### Computed maximum gap near the Fermi level, change in volume per atom and distance to the site's neighbours for point defects in crystals that contain oxygen

We report here the maximum gap near the Fermi level, change in volume per atom and distance to the site's neighbours of 14 point defects in crystals that contain oxygen, each calculated with PBE in VASP.

\begin{tabular}{lrrrrr}
\hline
crystal & crystal structure & defect & max. gap near the Fermi level (eV) & change in volume (\%) & mean distance to neighbours (Å) \\
\hline
Zr3HfO8 & Amm2 & Lu-doped, cell of 24 atoms & 4.2 & 1.3 & 2.25 \\
MgZnAl4O8 & F-43m & Sn-doped, cell of 28 atoms & 2.9 & 5.6 & 2.19 \\
Ta2O5 & Pmmn & 10\% F & 2.3 & 1.6 & 2.10 \\
Mg2SnO4 & Imma & Al-doped, cell of 28 atoms & 2.1 & 0.0 & 1.85 \\
Zr3GeO8 & I-42m & 8.33\% V & 1.9 & -0.8 & 1.87 \\
BaSrTi2O6 & Cm & 4.17\% N & 1.4 & 0.4 & 2.02 \\
TaSbO5 & Pm & W-doped, cell of 28 atoms & 1.1 & 1.0 & 1.96 \\
TiO2 & I4\_1/amd & N-doped, cell of 30 atoms & 1.0 & 0.4 & 2.01 \\
Ta3SbO10 & Pm & 5\% N & 0.9 & 0.1 & 2.05 \\
WO3 & P6/mmm & 11.1\% Ta & 0.7 & 1.0 & 1.98 \\
TiSiO4 & I4\_1md & 16.7\% V & 0.7 & -0.6 & 1.93 \\
MgZnO2 & P4/mmm & 25\% In & 0.7 & 7.7 & 2.24 \\
NaCoO2 & P6\_3/mmc & 12.5\% Pb & 0.6 & 4.2 & 2.46 \\
KMg3ZnAsO3 & Amm2 & S-doped, cell of 36 atoms & 0.4 & 3.8 & 2.90 \\
\hline
\end{tabular}

A larger distance to the site's neighbours is, for most entries, accompanied by a larger change in volume per atom. For Ta3SbO10 with 5% N and W-doped TaSbO5, the trend does not hold: the distance to the site's neighbours is 2.05 Å for Ta3SbO10 with 5% N and 1.96 Å for W-doped TaSbO5, whereas the change in volume per atom is 0.1 % and 1.0 %, respectively, so the change in volume per atom of Ta3SbO10 with 5% N is smaller. For Lu-doped Zr3HfO8 and MgZnO2 with 25% In, the distance to the site's neighbours is nearly identical (2.25 Å, 2.24 Å), while the change in volume per atom differs clearly (1.3 %, 7.7 %). Of the crystals in the table, 3 contain zinc. Their mean distance to the site's neighbours is 2.44 Å, whereas that of the others is 2.04 Å. Of all entries, S-doped KMg3ZnAsO3 has the largest distance to the site's neighbours (2.90 Å) and Al-doped Mg2SnO4 the smallest (1.85 Å).